# Computed densities for a set of crystals of three elements

We compute the densities of 13 crystals of three elements with LDA, using JDFTx, and collect the results in the table below. The mean atomic mass does not come from the calculations but follows directly from the formula.

```
crystal         structure  density (g/cm³)  mean atomic mass (u)
BaHCl              P4/nmm              4.5                  57.9
KMnF3    cubic perovskite              3.7                  30.2
MnH2O2              P-3m1              3.7                  17.8
CaHCl              P4/nmm              2.8                  25.5
BaLiF3   cubic perovskite              5.7                  40.3
SrHI               P4/nmm              5.1                  71.8
KMgF3    cubic perovskite              3.4                  24.1
CsCdF3   cubic perovskite              6.0                  60.5
BaBrF              P4/nmm              5.6                  78.7
NaMgF3   cubic perovskite              3.1                  20.9
Nb2AlC           P6_3/mmc              6.7                  56.2
ZnSiP2              I-42d              3.6                  38.9
CsPbBr3  cubic perovskite              5.0                 116.0
```

The density ranges from 2.8 g/cm³ for CaHCl to 6.7 g/cm³ for Nb2AlC. The mean atomic mass and the density follow a common trend: where the mean atomic mass is higher, the density is usually higher too. CsPbBr3 and Nb2AlC illustrate a departure: the mean atomic mass is 116.0 u for CsPbBr3 and 56.2 u for Nb2AlC, but the density of CsPbBr3 (5.0 g/cm³) is lower than that of Nb2AlC (6.7 g/cm³). CsPbBr3 contains heavier atoms than Nb2AlC yet has the lower density. The reason is the space each atom occupies, 38.3 Å³ for CsPbBr3 against 14.0 Å³ for Nb2AlC, because density is the mean atomic mass divided by this volume. LDA usually gives volumes slightly smaller than measured, and so densities slightly too high.